For 18 films that contain oxygen I give here the mean nearest-neighbour distance and surface energy. The values come from my own calculations with SevenNet-l3i5, run in SevenNet.

| crystal | crystal structure | film | mean nearest-neighbour distance (Å) | surface energy (J/m²) |
|---|---|---|---|---|
| MgO(001) | Pm-3n | 6.6 Å | 1.927 | 2.148 |
| NbNO(010) | P2_1/c | 10.0 Å | 1.971 | 2.081 |
| LuTaO4(010) | C2/c | 16.3 Å | 1.951 | 1.285 |
| LiGaO2(001) | P4_12_12 | 6.4 Å | 1.838 | 1.276 |
| HfSnO4(010) | Cmmm | 10.2 Å | 2.041 | 1.216 |
| MgTi2O5(001) | Cmcm | 10.0 Å | 1.855 | 1.040 |
| ZrGeO4(001) | I4_1/a | 7.9 Å | 1.853 | 0.886 |
| GaPO4(100) | I-4 | 7.4 Å | 1.595 | 0.857 |
| La2S2O(010) | Pnma | 8.1 Å | 2.503 | 0.827 |
| TiSnPb2O6(100) | I4/m | 8.5 Å | 2.055 | 0.761 |
| GaInCu2O4(11-20) | P-3m1 | 7.8 Å | 1.899 | 0.655 |
| AlGaO3(100) | C2/m | 17.7 Å | 1.862 | 0.649 |
| TiVO4(100) | I-4m2 | 5.6 Å | 1.859 | 0.590 |
| Sr2CuO3(001) | Immm | 18.8 Å | 2.151 | 0.587 |
| CdO(001) | rock salt | 21.5 Å | 2.379 | 0.520 |
| HfTiO4(100) | Pmn2_1 | 3.9 Å | 1.846 | 0.424 |
| LaNbSi2O8(100) | I-4m2 | 10.4 Å | 1.742 | 0.395 |
| BaZnSO(100) | Cmcm | 3.9 Å | 2.183 | 0.357 |

I find no clear connection between mean nearest-neighbour distance and surface energy among these crystals. LiGaO2(001) and HfTiO4(100) have nearly the same mean nearest-neighbour distance, 1.838 Å and 1.846 Å, but clearly different surface energies: 1.276 J/m² and 0.424 J/m². Of the crystals listed, MgO(001) has the highest surface energy, 2.148 J/m², and BaZnSO(100) the lowest, 0.357 J/m².